Below are 8 point defects in crystals that contain zinc. For each, the distance to the site's neighbours and change in volume per atom were calculated. The calculations used r2SCAN in VASP.

| crystal | crystal structure | defect | mean distance to neighbours (Å) | change in volume (%) |
|---|---|---|---|---|
| MgZnSi2As4 | I-4 | 25% Ga | 2.4361 | 1.3 |
| ZrZnF6 | Fm-3m | 4.17% O | 2.0162 | 0.3 |
| MgZnCd2S4 | Pm | 12.5% Cl | 2.6437 | 2.1 |
| Mg3Zn2CdO6 | P3m1 | Fe-doped, cell of 36 atoms | 1.9782 | 0.3 |
| Zn2SeS | P3m1 | 16.7% P | 2.3828 | -1.1 |
| HgZnTe2 | R3m | In-doped, cell of 28 atoms | 2.8720 | 2.8 |
| ZnCdO2 | P3m1 | 11.1% In | 2.0654 | -0.2 |
| Zn3Al5 | P2/m | Sn-doped, cell of 32 atoms | 2.9110 | 2.7 |

For In-doped HgZnTe2, the change in volume per atom is 2.8 %. No other crystal here reaches that. At the other end stands Zn2SeS with 16.7% P, with -1.1 %. Where the distance to the site's neighbours is larger, the change in volume per atom is mostly larger too. Zn2SeS with 16.7% P is an exception. Its distance to the site's neighbours is larger than that of Fe-doped Mg3Zn2CdO6, 2.3828 Å against 1.9782 Å. Yet its change in volume per atom is smaller, -1.1 % against 0.3 %.